Bulk modulus, volume per atom and density for a set of crystals of space group Pm-3m

All entries are calculated values: the bulk modulus, volume per atom and density of 6 crystals of space group Pm-3m, computed with SCAN using VASP 6.6.1.

| crystal | bulk modulus (GPa) | volume per atom (Å³) | density (g/cm³) |
|---|---|---|---|
| Ca4TeS3 | 52.9 | 25.43 | 3.1 |
| Bi | 54.5 | 33.78 | 10.3 |
| Sb | 62.4 | 29.19 | 6.9 |
| La3PbC | 64.0 | 28.44 | 7.4 |
| Ge | 79.2 | 19.20 | 6.3 |
| Y3PbC | 83.2 | 23.53 | 6.9 |

Density and volume per atom are positively correlated in this set: crystals whose density is higher mostly have a larger volume per atom. The trend does not hold for La3PbC and Sb. Although the density of La3PbC, 7.4 g/cm³, is higher than that of Sb, 6.9 g/cm³, the volume per atom of La3PbC (28.44 Å³) is smaller than that of Sb (29.19 Å³). The relation used here is that density is mean atomic mass divided by volume per atom. The factor 1.6605 converts from u/Å³ to g/cm³.